**Computed band gap and mean nearest-neighbour distance of crystals of space group P6_222**

We calculated the band gap and mean nearest-neighbour distance of 13 crystals of space group P6_222 with PBEsol. The calculations were run in VASP, and the results are collected in the table below.

| crystal | band gap (eV) | mean nearest-neighbour distance (Å) |
|---|---|---|
| LaPO4 | 5.154 | 1.698 |
| CaSeO4 | 3.662 | 1.781 |
| ZnF2 | 4.144 | 1.900 |
| CdF2 | 3.706 | 2.116 |
| MoC2 | 0.000 | 2.124 |
| SnS2 | 0.946 | 2.412 |
| VSi2 | 0.000 | 2.472 |
| NbSi2 | 0.000 | 2.571 |
| Mg2Ni | 0.000 | 2.616 |
| Al2Sn | 0.000 | 2.942 |
| MoPb2 | 0.000 | 2.950 |
| WPb2 | 0.000 | 2.958 |
| CrPb2 | 0.000 | 3.159 |

The largest mean nearest-neighbour distance in the table belongs to CrPb2 (3.159 Å). The smallest mean nearest-neighbour distance belongs to LaPO4 (1.698 Å). Broadly, the mean nearest-neighbour distance moves against the band gap: a larger band gap mostly goes with a smaller mean nearest-neighbour distance. Compare ZnF2 with CaSeO4: the band gap of ZnF2 is larger (4.144 eV against 3.662 eV), while its mean nearest-neighbour distance is larger (1.900 Å against 1.781 Å). This runs against the tendency. The series CrPb2 3.159 Å, MoPb2 2.950 Å, WPb2 2.958 Å replaces one element by the next member of its group at each step. The mean nearest-neighbour distance does not move the same way throughout.